We start with a table of 9 selenium-doped crystals that contain sulfur. Its columns show the change in volume per atom, distance to the site's neighbours, substitution energy and gap between filled and empty levels, each calculated with the unnamed code at the r2SCAN+D3(BJ) level.

```
crystal	crystal structure	defect	change in volume (%)	mean distance to neighbours (Å)	substitution energy (eV)	gap between filled and empty levels (eV)
WS2	R3m	Se-doped, cell of 36 atoms	0.70	2.52	0.59	1.143
InSbS	C2/m	Se-doped, cell of 36 atoms	0.50	2.67	0.18	1.205
Sb2S3	Pnma	Se-doped, cell of 40 atoms	0.90	2.66	0.19	1.463
Sc2S3	Fddd	Se-doped, cell of 40 atoms	0.56	2.66	0.56	1.271
CdCu2SiS4	Pmn2_1	Se-doped, cell of 32 atoms	1.04	2.43	0.53	1.456
ZnAg2SiS4	Pc	Se-doped, cell of 32 atoms	0.88	2.50	0.46	2.230
TiS2	CdI2 type	Se-doped, cell of 27 atoms	0.90	2.55	0.44	0.088
SiS2	CdI2 type	Se-doped, cell of 54 atoms	0.58	2.42	0.60	1.597
Mo4Te3S5	P3m1	Se-doped, cell of 48 atoms	0.46	2.55	0.33	0.000
```

As a rule, crystals with a higher substitution energy have a smaller distance to the site's neighbours, though there are exceptions. Not every pair follows this. The distance to the site's neighbours of Se-doped WS2 (2.52 Å) is larger than that of Se-doped CdCu2SiS4 (2.43 Å), even though Se-doped WS2 has a higher substitution energy, 0.59 eV against 0.53 eV. The substitution energy ranges from 0.18 eV for Se-doped InSbS up to 0.60 eV for Se-doped SiS2. The defects are neutral, and their energies are for atoms exchanged with the pure elements.